The table below gives the outward shift of the neighbours, maximum shift of a host atom and maximum gap near the Fermi level of 8 point defects in crystals that contain thallium, as calculated with PBEsol in GPAW.

```
crystal	crystal structure	defect	mean outward shift of neighbours (Å)	max. shift of a host atom (Å)	max. gap near the Fermi level (eV)
ZnTl2GeSe4	I-42m	Zn vacancy, cell of 31 atoms	0.2	0.4	0.23
TlMo3Te3	P6_3/m	Te-on-Mo antisite, cell of 28 atoms	0.2	0.5	0.22
CsTlICl	P4mm	Cs vacancy, cell of 31 atoms	0.1	0.2	2.36
TlBiSe2	R-3m	Tl-on-Se antisite, +1.2% biaxial strain in the (0001) plane, cell of 28 atoms	0.1	0.1	0.27
InTlS2	R-3m	Tl vacancy, cell of 27 atoms	0.0	0.1	0.62
LaTlSe2	R-3m	Se-on-Tl antisite, cell of 28 atoms	0.0	0.0	1.00
Al3Tl3SbAs2P3	P31m	As-on-Tl antisite (next to 1 As and 3 P), cell of 36 atoms	-0.1	0.1	0.33
Ga2Tl2Te3Se	Fmm2	Te vacancy (site 2 of 2), cell of 31 atoms	-0.2	0.4	0.21
```

The largest maximum shift of a host atom in the table belongs to the Te-on-Mo antisite in TlMo3Te3 (0.5 Å). The smallest is that of the Se-on-Tl antisite in LaTlSe2 (0.0 Å). Crystals with a larger maximum gap near the Fermi level tend, on the whole, to have a smaller maximum shift of a host atom. The tendency does not hold for the Cs vacancy in CsTlICl and the Tl-on-Se antisite in TlBiSe2. With a maximum gap near the Fermi level of 2.36 eV, the Cs vacancy in CsTlICl lies above the Tl-on-Se antisite in TlBiSe2 at 0.27 eV, yet the maximum shift of a host atom of the Cs vacancy in CsTlICl is larger, with 0.2 Å against 0.1 Å.